Distance to the site's neighbours, change in volume per atom and gap between filled and empty levels of point defects in crystals that contain calcium, a worked exercise

Consider the following 12 point defects in crystals that contain calcium. Their distance to the site's neighbours, change in volume per atom and gap between filled and empty levels were calculated using the unnamed code at the r2SCAN level, and the results are given in the table.

```
crystal   crystal structure                                                             defect  mean distance to neighbours (Å)  change in volume (%)  gap between filled and empty levels (eV)
Ca3As2P               P-62m                                         Sc-doped, cell of 36 atoms                           2.8192                 −1.61                                      0.00
CaTa4O11             P6_322                                          V-doped, cell of 32 atoms                           1.9199                 −1.18                                      2.44
CaGa2O4              spinel                                         Na-doped, cell of 28 atoms                           2.1639                 −0.64                                      0.00
Ca3SnO                Pm-3m                                                           12.5% Bi                           3.4512                  0.08                                      0.00
CsCaH3                 R-3m  Na-doped, −1% biaxial strain in the (111) plane, cell of 35 atoms                           2.3112                  0.40                                      0.00
Ca4P2O               I4/mmm                                          N-doped, cell of 35 atoms                           2.2579                  0.68                                      0.00
CaPdBN               P4/nmm                                          S-doped, cell of 32 atoms                           1.8871                  2.68                                      0.00
CaF2               fluorite                                                           6.25% Ba                           2.5678                  2.86                                      7.91
Ca2SiO4              I4/mmm                                         Ga-doped, cell of 35 atoms                           1.9312                  3.06                                      0.00
CaCO3                  R-3c                                         Cl-doped, cell of 40 atoms                           2.4061                  4.26                                      2.26
CaO               rock salt                                                           6.25% Ge                           2.6629                  6.24                                      0.00
CaZn3O4                 R3m                                                              25% F                           2.1670                  7.33                                      0.00
```

The largest distance to the site's neighbours in the table belongs to Ca3SnO with 12.5% Bi, at 3.4512 Å, and the smallest to S-doped CaPdBN, at 1.8871 Å. The distance to the site's neighbours does not follow the change in volume per atom in any obvious way here.